## Exercise: comparing refractive index at 589 nm and median optical transition energy across crystals of three elements

In this exercise we look at 13 crystals of three elements. For each one, the refractive index at 589 nm and median optical transition energy were calculated with r2SCAN (shifted to the G0W0@r2SCAN gap), using VASP.

```
crystal         structure  refractive index at 589 nm  median optical transition energy (eV)
CaWSe4             I4_1/a                       3.592                                   4.32
CaWS4              I4_1/a                       2.876                                   5.40
CuBSe2              I-42d                       3.182                                   5.49
Mn3WO6                R-3                       2.647                                   7.00
PbTiO3   cubic perovskite                       2.633                                   7.11
VTlF8                Amm2                       1.702                                   9.27
Li3BiO4             I-43m                       2.013                                   9.59
NbTlF8               Amm2                       1.628                                  12.22
TaTlF8               Amm2                       1.603                                  13.18
TlSbF8               Amm2                       1.526                                  13.74
CsCdF3   cubic perovskite                       1.506                                  16.34
KCdF3    cubic perovskite                       1.395                                  17.53
RbCdF3   cubic perovskite                       1.433                                  17.99
```

Reading down the median optical transition energy column, RbCdF3 has the highest value at 17.99 eV, and CaWSe4 has the lowest at 4.32 eV. Now compare median optical transition energy with refractive index at 589 nm. On the whole, the crystals with a higher median optical transition energy are the ones whose refractive index at 589 nm is lower. Compare CuBSe2 and CaWS4. CuBSe2 has the higher median optical transition energy, 5.49 eV against 5.40 eV. But its refractive index at 589 nm, 3.182, is higher than the 2.876 of CaWS4. Splitting the table helps here. The 3 crystals that contain cadmium average 17.29 eV in median optical transition energy, while the rest average 8.73 eV. Now follow one element down its group in the periodic table: KCdF3 17.53 eV, RbCdF3 17.99 eV, CsCdF3 16.34 eV. The median optical transition energy does not change in one direction all the way.